Crystals with the cubic perovskite structure: minimum direct gaps

The minimum direct gaps given here for 13 crystals with the cubic perovskite structure are computed values. They come from PBE calculations carried out with CP2K. The geometries used here come from an earlier relaxation with PBEsol. The mean atomic mass is given for reference. It is obtained from the formula, not from the calculations.

| crystal | minimum direct gap (eV) | mean atomic mass (u) |
|---|---|---|
| LiNbO3 | 2.5 | 29.57 |
| SrTiO3 | 2.2 | 36.70 |
| SrSnO3 | 2.0 | 50.87 |
| KTaO3 | 2.9 | 53.61 |
| BaZrO3 | 3.4 | 55.31 |
| CsSrF3 | 6.4 | 55.50 |
| CsCdF3 | 4.5 | 60.46 |
| CsSnF3 | 1.4 | 61.72 |
| SrHfO3 | 4.2 | 62.82 |
| SnPbO3 | 2.4 | 74.78 |
| CsHgF3 | 2.7 | 78.10 |
| CsPbF3 | 2.6 | 79.42 |
| HfPbO3 | 2.4 | 86.74 |

Within this set, the minimum direct gap does not follow the mean atomic mass in any evident way. The minimum direct gap of CsSrF3 is the largest in this set, at 6.4 eV. At the other end, CsSnF3 has a minimum direct gap of 1.4 eV.